Data set: formation energy and mean nearest-neighbour distance of crystals of space group Imm2

The data set covers 18 crystals of space group Imm2. For each of them the formation energy and mean nearest-neighbour distance were calculated in SIESTA 5.4.2 with vdW-DF-cx, and the results are listed in the table.

```
crystal	formation energy (eV/atom)	mean nearest-neighbour distance (Å)
CrW2MoO12	-2.02	1.7749
Mg2Zn2SiSnO8	-2.22	1.8957
MgZnAl2Ga2O8	-2.53	1.9525
HfWGeSnO8	-2.29	1.9878
ZrHf2Ti2N5	-2.16	2.1763
BaSrZr2O6	-3.59	2.2025
CuSi2P3	-0.18	2.2526
AuSi2P3	-0.09	2.2827
AgSi2P3	-0.08	2.2845
ZnCd2SeS2	-0.68	2.4412
ZnHg2SeS2	-0.43	2.4503
ZnSn2SeS2	-0.40	2.5089
BeHg4Te5	-0.12	2.6667
GeBi2Te2S2	-0.20	2.7041
GaIn2Sb3	-0.08	2.7380
ZnHg4Te5	-0.14	2.7393
MgHg4Te5	-0.25	2.8035
CdHg4Te5	-0.13	2.8104
```

As a rule, though not without exceptions, the crystals whose formation energy is higher are also those whose mean nearest-neighbour distance is larger. Set against MgHg4Te5, AgSi2P3 breaks the pattern: with −0.08 eV/atom its formation energy is higher than the −0.25 eV/atom of MgHg4Te5, but with 2.2845 Å its mean nearest-neighbour distance is smaller than the 2.8035 Å of MgHg4Te5.